## Density and volume per atom of crystals that contain magnesium

The following 6 crystals that contain magnesium were calculated with BLYP in VASP, and the table reports their density and volume per atom. The mean atomic mass column follows from the formula of each crystal and is included for reference.

```
crystal	structure	mean atomic mass (u)	density (g/cm³)	volume per atom (Å³)
MgB2	P6/mmm	15.31	2.6	9.74
MgC2	P4_2/mnm	16.11	2.0	13.28
MgO	rock salt	20.15	3.4	9.71
CsMg3	Pmm2	51.46	2.0	42.08
Mg3Sb2	P-3m1	63.29	3.8	27.94
MgTe2	P4/mmm	93.17	4.7	32.72
```

Of all entries, CsMg3 shows the largest volume per atom (42.08 Å³). At the other end stands MgO, with 9.71 Å³. There is a general tendency for the volume per atom to increase along with the mean atomic mass, with some departures from it. The trend does not hold for MgO and MgB2. Although the mean atomic mass of MgO is higher (20.15 u compared with 15.31 u), its volume per atom of 9.71 Å³ is smaller than the 9.74 Å³ of MgB2. The densities obtained with BLYP are usually slightly too low, since the calculated volumes are usually slightly larger than measured.